Formation energy, volume per atom and density of crystals of space group R3m

Table entries give the formation energy, volume per atom and density for 9 crystals of space group R3m. These values come from PBEsol calculations carried out in GPAW. Unlike the other columns, the mean atomic mass comes from the formula alone.

```
crystal,formation energy (eV/atom),volume per atom (Å³),density (g/cm³),mean atomic mass (u)
Sc2Ni2SnSe,-0.8447,17.4,6.43,67.50
TaGe2B,0.1292,15.0,9.31,84.25
TaVWC2,-0.4013,11.3,12.91,87.95
SrAg4BiP,-0.2299,21.4,8.40,108.44
SrSnS3,-0.8217,23.4,4.30,60.50
Ti2TaNbCo8,-0.2885,12.0,9.67,70.09
AgBiS2,-0.1237,26.0,6.09,95.24
YInTeSe,-1.1154,29.4,5.79,102.57
HfMoSiC,-0.4403,14.0,9.32,78.63
```

The volume per atom ranges from 11.3 Å³ for TaVWC2 to 29.4 Å³ for YInTeSe. The volume per atom and the density tend to move in opposite directions. SrAg4BiP and Sc2Ni2SnSe run against this tendency. SrAg4BiP has the larger volume per atom (21.4 Å³ against 17.4 Å³), yet its density is higher (8.40 g/cm³ against 6.43 g/cm³). Of the two, SrAg4BiP is the denser, although its volume per atom is larger. The reason is that its atoms are heavier on average, at 108.44 u against 67.50 u for Sc2Ni2SnSe. Density is the mean atomic mass divided by the volume per atom. The higher mean mass therefore outweighs the larger volume. The mean volume per atom is 12.8 Å³ for the 3 crystals that contain tantalum. It is 21.9 Å³ for all other crystals in the table.